This page gathers Debye temperature and net spin moment per atom for 8 crystals that contain gadolinium. None of these numbers are measured. They come from PBEsol calculations run in VASP.

| crystal | structure | elastic Debye temperature (K) | net moment per atom (μB) |
|---|---|---|---|
| LiGd | CsCl type | 197.6 | 3.889 |
| GdZn | CsCl type | 217.6 | 3.738 |
| GdCu | CsCl type | 231.7 | 3.576 |
| GdAs | rock salt | 290.0 | 3.491 |
| Gd2O3 | P-4m2 | 326.5 | 2.800 |
| GdAuSn | half-Heusler | 225.1 | 2.335 |
| GdNiSb | half-Heusler | 304.9 | 2.333 |
| GdCN2F | Cmcm | 412.5 | 1.400 |

- On the whole, a higher Debye temperature goes with a smaller net spin moment per atom in this table. Expect some exceptions.
- The tendency does not hold for GdAs and GdAuSn. The Debye temperature of GdAs is 290.0 K and that of GdAuSn is 225.1 K, but the net spin moment per atom of GdAs (3.491 μB) is larger than that of GdAuSn (2.335 μB).
- The highest Debye temperature in the table belongs to GdCN2F (412.5 K). The lowest Debye temperature belongs to LiGd (197.6 K).